Using PBE in VASP, we computed the volume per atom and density of 11 crystals that contain palladium. The table summarizes what came out.

| crystal | structure | volume per atom (Å³) | density (g/cm³) |
|---|---|---|---|
| NiPdIrWMo | Cm | 14.7 | 14.42 |
| Hf3Pd | Cu3Au type | 20.2 | 13.20 |
| AlPd4 | P-3m1 | 15.2 | 9.92 |
| ZrPd3Ge2 | P-4m2 | 18.3 | 8.40 |
| SrPd2As2 | I4/mmm | 20.4 | 7.32 |
| SmAl3Pd2 | P6/mmm | 18.5 | 6.65 |
| PdGeF4 | F-43m | 11.8 | 5.98 |
| Be2Pd | P4/mmm | 13.0 | 5.29 |
| PdS3 | Cu3Au type | 16.1 | 5.21 |
| Be3PdCl3 | Pm-3m | 15.4 | 3.70 |
| PdSn2Se5 | P6/mmm | 47.0 | 3.26 |

The density spans a range from 3.26 g/cm³ for PdSn2Se5 up to 14.42 g/cm³ for NiPdIrWMo. There is no clear connection here between volume per atom and density. The rule to keep in mind: density = mean atomic mass / volume per atom. Take the mass in u and the volume in Å³, then multiply by 1.6605 to obtain g/cm³. Volumes from PBE tend to be slightly larger than measured ones, which makes the densities slightly too low.